**Fermi velocity and density of states near the Fermi level for crystals of space group Pmm2: calculated values**

Below, the Fermi velocity and density of states near the Fermi level are listed for 10 crystals of space group Pmm2. These values were obtained from calculations with LDA in FLEUR MaX-R8.1. The crystal structures had been relaxed with r2SCAN before these calculations were made. Unlike the other columns, the mean atomic mass follows from the formula and not from the calculations.

| crystal | mean Fermi velocity (×10⁵ m/s) | DOS within 0.2 eV of the Fermi level (states/eV per atom) | mean atomic mass (u) |
|---|---|---|---|
| NiPdSi2 | 6.131 | 0.29 | 55.32 |
| PtIrWMo | 5.331 | 0.51 | 166.77 |
| WMoN2 | 5.303 | 0.52 | 76.95 |
| CoPtW2 | 4.456 | 0.59 | 155.42 |
| TaMoN2 | 4.419 | 0.39 | 76.23 |
| PtRuW2 | 4.201 | 0.78 | 165.96 |
| TaPtIrW | 4.194 | 0.68 | 188.02 |
| CoRu3 | 3.587 | 1.11 | 90.54 |
| NiRuWMo | 3.450 | 0.96 | 109.89 |
| TiNbN2 | 2.798 | 0.62 | 42.20 |

The Fermi velocity and the density of states near the Fermi level broadly run in opposite directions: the crystals with a higher Fermi velocity mostly have a lower density of states near the Fermi level. This does not hold for WMoN2 and TaMoN2. The Fermi velocity of WMoN2 is higher (5.303 ×10⁵ m/s against 4.419 ×10⁵ m/s), but its density of states near the Fermi level is higher, at 0.52 states/eV per atom against 0.39 states/eV per atom. For the 3 crystals that contain ruthenium, the mean Fermi velocity is 3.746 ×10⁵ m/s. For the remaining ones, it is 4.662 ×10⁵ m/s. The highest Fermi velocity in the table is found for NiPdSi2 (6.131 ×10⁵ m/s), and the lowest for TiNbN2 (2.798 ×10⁵ m/s).